Calculated gap between filled and empty levels and maximum atomic spin moment of lanthanum-doped crystals

We consider 10 lanthanum-doped crystals. Their gap between filled and empty levels and maximum atomic spin moment, given in the table, are results of PBEsol calculations carried out in the unnamed code.

```
crystal    crystal structure                      defect  gap between filled and empty levels (eV)  max. spin moment of an atom (μB)
SrO2                    Cmcm  La-doped, cell of 36 atoms                                       0.9                             0.467
TiO2                I4_1/amd  La-doped, cell of 30 atoms                                       0.0                             0.168
Sr2GeO4                 Ama2  La-doped, cell of 28 atoms                                       0.1                             0.156
MoO3                  P2_1/c  La-doped, cell of 32 atoms                                       0.3                             0.745
ZrO2                I4_1/amd  La-doped, cell of 54 atoms                                       0.0                             0.109
HfTi2VO8                  P2  La-doped, cell of 48 atoms                                       0.1                             0.641
Gd2O3                  P-3m1  La-doped, cell of 30 atoms                                       3.0                             6.767
LiNbO3                   R3c  La-doped, cell of 40 atoms                                       0.0                             0.467
WO3                   P4/nmm  La-doped, cell of 32 atoms                                       0.3                             0.840
ZrHf2TiO8              P-42m  La-doped, cell of 48 atoms                                       0.0                             0.058
```

A general tendency may be observed here: the larger the maximum atomic spin moment, the larger, as a rule, the gap between filled and empty levels. Consider, as a counterexample, La-doped LiNbO3 and La-doped Sr2GeO4. The maximum atomic spin moment is 0.467 μB for La-doped LiNbO3 and 0.156 μB for La-doped Sr2GeO4, whereas the gap between filled and empty levels is 0.0 eV and 0.1 eV, so the gap between filled and empty levels of La-doped LiNbO3 is smaller despite its larger maximum atomic spin moment.